# Crystals of space group Imm2: net spin moment per atom and formation energy

Here are the net spin moment per atom and formation energy for 9 crystals of space group Imm2. All values were calculated with PBEsol, using the unnamed code.

| crystal | net moment per atom (μB) | formation energy (eV/atom) |
|---|---|---|
| EuAlPtGe2 | 1.35 | -0.79 |
| LaTbFe2Co2 | 1.80 | -0.07 |
| KYCrO3 | 0.51 | -2.16 |
| KCrBiO3 | 0.48 | -1.26 |
| KCrSbO3 | 0.47 | -1.21 |
| TiTa2NbO8 | 0.06 | -2.78 |
| SrHfTi2O6 | 0.20 | -3.07 |
| NbV2WO8 | 0.34 | -2.39 |
| FeCoTe2 | 0.38 | -0.05 |

Of all the crystals here, FeCoTe2 has the highest formation energy (-0.05 eV/atom), while SrHfTi2O6 has the lowest (-3.07 eV/atom). There is a general tendency for the net spin moment per atom and the formation energy to rise together, though not in every case. KYCrO3 and FeCoTe2 go against this. The net spin moment per atom of KYCrO3 is larger (0.51 μB against 0.38 μB), but its formation energy is lower than that of FeCoTe2 (-2.16 eV/atom against -0.05 eV/atom). If you separate the 6 crystals that contain oxygen from the others, the mean formation energy comes to -2.15 eV/atom for them and -0.30 eV/atom for the rest.